Density, lattice parameter a and formation energy across crystals of space group Pmm2 that contain nitrogen

Below are 10 crystals of space group Pmm2 that contain nitrogen. The density, lattice parameter a and formation energy shown for them are MACE-MPA-0 results from MACE. The mean atomic mass is not a calculated result. It follows directly from the formula.

| crystal | density (g/cm³) | mean atomic mass (u) | a (Å) | formation energy (eV/atom) |
|---|---|---|---|---|
| YSc6AlN8 | 4.453 | 31.11 | 3.1911 | −1.7620 |
| ZrTi3V2N6 | 5.952 | 35.06 | 3.0310 | −1.4838 |
| ZrHf2MoN4 | 10.761 | 75.02 | 3.2031 | −1.4309 |
| Sc3Al2InN6 | 4.975 | 32.31 | 3.1074 | −1.2539 |
| Ta2NbAlCN3 | 10.485 | 66.98 | 3.0631 | −0.7900 |
| TaNb2AlCN3 | 8.707 | 55.97 | 3.1062 | −0.7685 |
| Nb3AlCN3 | 6.979 | 44.97 | 3.1010 | −0.7601 |
| TaMoN2 | 12.078 | 76.23 | 2.8837 | −0.6949 |
| TaCrN2 | 11.179 | 65.24 | 2.8148 | −0.6910 |
| TaWN2 | 15.805 | 98.20 | 2.8771 | −0.6472 |

TaWN2 has the highest density here, 15.805 g/cm³. YSc6AlN8 has the lowest, 4.453 g/cm³. Put the mean atomic mass next to the density. Where the mean atomic mass is higher, the density is mostly higher as well. Not every pair follows this. For ZrHf2MoN4, the mean atomic mass is 75.02 u, above the 65.24 u of TaCrN2. But the density of ZrHf2MoN4 is 10.761 g/cm³, which is lower than the 11.179 g/cm³ of TaCrN2. Compare ZrHf2MoN4 with TaCrN2. The atoms of ZrHf2MoN4 weigh more on average. But they have more room each: 11.577 Å³ versus 9.691 Å³. Since density is mass per atom over volume per atom, that volume wins out. So ZrHf2MoN4 ends up less dense.

Whether all of these crystals can be made is a separate question. Calculations like these do not answer it. Some of the crystals exist only on paper.